**Calculated Young's modulus and elastic constant C13 for crystals that contain scandium**

Each row is one of 14 crystals that contain scandium, with its calculated Young's modulus and elastic constant C13. The method was LDA, and the program was SIESTA 5.4.2.

| crystal | structure | Young's modulus (GPa) | C13 (GPa) |
|---|---|---|---|
| ScBN2 | P4/mmm | 350.5 | 145.2 |
| ScAlN2 | P4/mmm | 453.8 | 135.3 |
| ScGaN2 | P4/mmm | 371.4 | 135.3 |
| YSc2GaN4 | P4/mmm | 333.1 | 123.4 |
| ScInN2 | P3m1 | 125.8 | 112.5 |
| Sc2GaN3 | P-3m1 | 322.0 | 109.3 |
| ScTaPb2O6 | P4/mmm | 235.2 | 102.7 |
| Sc3Hf | P-6m2 | 101.5 | 43.1 |
| ScAlAs2 | P4/mmm | 123.1 | 40.2 |
| ScInSe3 | P6_3/mmc | 34.9 | 32.8 |
| ScBiTeSe2 | R3m | 66.6 | 27.3 |
| Sc2Te3 | R-3m | 59.3 | 19.9 |
| Sc2Te2Se | R-3m | 67.7 | 19.8 |
| Sc2Te2Se | R3m | 58.5 | 18.3 |

Sort the rows by Young's modulus, and the elastic constant C13 mostly rises along with it. Sc2Te2Se (R-3m) breaks the tendency. With 67.7 GPa, its Young's modulus is higher than the 34.9 GPa of ScInSe3. Its elastic constant C13 of 19.8 GPa is lower than the 32.8 GPa of ScInSe3. ScAlN2 has the highest Young's modulus in the table, 453.8 GPa. ScInSe3 has the lowest Young's modulus, 34.9 GPa.